The following table gathers calculated substitution energy and density of states near the Fermi level for 20 phosphorus-doped crystals. The calculations were performed in VASP 6.6.1 at the PBEsol level.

| crystal | crystal structure | defect | substitution energy (eV) | DOS within 0.4 eV of the Fermi level (states/eV per atom) |
|---|---|---|---|---|
| Nb6AlAs | Pm-3 | P-doped, cell of 32 atoms | −0.337 | 0.97 |
| NiSe2 | Pa-3 | P-doped, cell of 24 atoms | −0.024 | 0.59 |
| Sb3Te2 | R-3m | P-doped, cell of 65 atoms | 0.883 | 0.51 |
| Ti8C5 | R-3m | P-doped, cell of 26 atoms | 0.194 | 0.49 |
| HfNbC2 | P-6m2 | P-doped, cell of 36 atoms | 0.443 | 0.36 |
| Ta2W3CN4 | P-6m2 | P-doped, cell of 40 atoms | 1.239 | 0.36 |
| InSb | Cmcm | P-doped, cell of 24 atoms | 0.295 | 0.36 |
| Ta2NbC3 | Immm | P-doped, cell of 30 atoms | 1.582 | 0.34 |
| WSiC2 | P3m1 | P-doped, cell of 32 atoms | 0.749 | 0.32 |
| NbMoCN | P3m1 | P-doped, cell of 36 atoms | 0.279 | 0.31 |
| TiTaC2 | R-3m | P-doped, cell of 28 atoms | 1.401 | 0.31 |
| HfTa4C5 | C2/m | P-doped, cell of 30 atoms | 1.607 | 0.29 |
| RuB2 | Pmmn | P-doped, cell of 24 atoms | 1.449 | 0.29 |
| Hf5C2N3 | R-3m | P-doped, cell of 30 atoms | 3.126 | 0.24 |
| Si3Ge2SnC2 | Pmm2 | P-doped, +3% biaxial strain in the (001) plane, cell of 32 atoms | −0.148 | 0.24 |
| Si3Sn | Cm | P-doped, cell of 24 atoms | −0.076 | 0.20 |
| Si3C | Imm2 | P-doped, cell of 32 atoms | 0.932 | 0.17 |
| NbN | WC type | P-doped, cell of 36 atoms | 2.954 | 0.14 |
| ZrHfAl4C5 | R3m | P-doped, cell of 33 atoms | 0.051 | 0.14 |
| RbCd4As3 | R-3m | P-doped, cell of 32 atoms | 0.172 | 0.08 |

The extremes of density of states near the Fermi level are found in P-doped Nb6AlAs (0.97 states/eV per atom) and P-doped RbCd4As3 (0.08 states/eV per atom). One looks in vain here for a systematic link between the density of states near the Fermi level and the substitution energy.